Point defects in crystals that contain tin, calculated gap between filled and empty levels, defect formation energy and outward shift of the neighbours

Calculated values (PBE, Quantum ESPRESSO) of the gap between filled and empty levels, defect formation energy and outward shift of the neighbours are listed for 7 point defects in crystals that contain tin.

```
crystal	crystal structure	defect	gap between filled and empty levels (eV)	defect formation energy (eV)	mean outward shift of neighbours (Å)
GeSn3O8	Cmmm	O vacancy (site 3 of 3), cell of 23 atoms	1.155	3.753	-0.078
BaSnO3	Cmmm	O vacancy (site 1 of 2), −1.2% biaxial strain in the (110) plane, cell of 29 atoms	0.253	3.702	-0.098
ZrTiPt2Sn2	R3m	Pt-on-Ti antisite, cell of 24 atoms	0.000	3.318	0.057
Si14GeSn	Amm2	Si vacancy (site 7 of 7), cell of 31 atoms	0.000	2.964	0.305
Co3Sn2S2	R-3m	S vacancy, cell of 27 atoms	0.000	2.300	-0.027
TiSn3S8	R-3m	Sn vacancy, cell of 23 atoms	0.770	1.758	-0.149
Si2SnO6	C2	Si-on-Sn antisite, cell of 36 atoms	3.374	-4.217	-0.318
```

In most cases, the crystal with the larger outward shift of the neighbours has the smaller gap between filled and empty levels. This does not hold for the O vacancy in GeSn3O8 and the O vacancy in BaSnO3. The outward shift of the neighbours of the O vacancy in GeSn3O8, -0.078 Å, exceeds the -0.098 Å of the O vacancy in BaSnO3, but the gap between filled and empty levels of the O vacancy in GeSn3O8 is larger: 1.155 eV against 0.253 eV. Each defect is neutral, and any atom added or removed is exchanged with its pure element.